The table below lists 6 elemental crystals. For each crystal it gives the product of resistivity and mean free path and Drude plasma energy. All values were calculated with SCAN in VASP 6.6.1. The crystal structures were relaxed before these calculations. This was done with another method, PBEsol.

<table>
<tr><th>crystal</th><th>resistivity × mean free path (×10⁻¹⁶ Ω m²)</th><th>Drude plasma energy (eV)</th></tr>
<tr><td>Ir (fcc)</td><td>3.76</td><td>10.92</td></tr>
<tr><td>Rh (fcc)</td><td>3.27</td><td>10.34</td></tr>
<tr><td>Ta (bcc)</td><td>4.08</td><td>9.32</td></tr>
<tr><td>Pt (fcc)</td><td>3.52</td><td>9.14</td></tr>
<tr><td>Au (fcc)</td><td>8.45</td><td>9.05</td></tr>
<tr><td>Mo (bcc)</td><td>6.10</td><td>8.90</td></tr>
</table>

The product of resistivity and mean free path is largest for Au. Its value is 8.45 ×10⁻¹⁶ Ω m². The product of resistivity and mean free path is smallest for Rh. Its value is 3.27 ×10⁻¹⁶ Ω m². There is a tendency in the table. Crystals with a higher Drude plasma energy generally show a smaller product of resistivity and mean free path. It holds for most crystals, but not necessarily for all. Be careful with this trend. For Ir, the Drude plasma energy is 10.92 eV and the product of resistivity and mean free path is 3.76 ×10⁻¹⁶ Ω m². For Rh, the Drude plasma energy is 10.34 eV and the product of resistivity and mean free path is 3.27 ×10⁻¹⁶ Ω m². Here the higher Drude plasma energy comes with a product of resistivity and mean free path that is larger.